**Calculated substitution energy, density of states near the Fermi level and change in volume per atom for bromine-doped crystals**

Listed below are 9 bromine-doped crystals together with their substitution energy, density of states near the Fermi level and change in volume per atom, as obtained from calculations with PBEsol in the unnamed plane-wave code.

| crystal | crystal structure | defect | substitution energy (eV) | DOS within 0.4 eV of the Fermi level (states/eV per atom) | change in volume (%) |
|---|---|---|---|---|---|
| RuO2 | P4_2/mnm | Br-doped, cell of 24 atoms | 3.8 | 0.6 | 5.5 |
| Cu2GeS3 | Imm2 | Br-doped, cell of 30 atoms | 0.9 | 0.2 | 2.4 |
| Ni3Se4 | C2/m | Br-doped, cell of 28 atoms | 0.3 | 0.6 | 1.0 |
| Fe2SeO | Cmmm | Br-doped, cell of 32 atoms | 3.6 | 0.9 | 3.9 |
| MoP2 | Cmc2_1 | Br-doped, cell of 36 atoms | 2.3 | 0.2 | 1.3 |
| Cd4SeS3 | R-3m | Br-doped, cell of 32 atoms | -0.3 | 0.1 | 1.7 |
| Cr5P4I4 | P3m1 | Br-doped, cell of 26 atoms | -0.6 | 0.3 | -0.3 |
| CdSe | rock salt | Br-doped, cell of 32 atoms | -0.9 | 0.1 | 1.0 |
| Ir3Te4Se4 | P-1 | Br-doped, cell of 33 atoms | 0.3 | 0.4 | 0.4 |

- In general, the substitution energy is higher where the change in volume per atom is larger.
- Against this tendency, Br-doped Cd4SeS3 has a larger change in volume per atom than Br-doped Ni3Se4 (1.7 % and 1.0 %) but a lower substitution energy (-0.3 eV and 0.3 eV).
- Among the entries, Br-doped RuO2 has the largest change in volume per atom, at 5.5 %, and Br-doped Cr5P4I4 has the smallest change in volume per atom, at -0.3 %.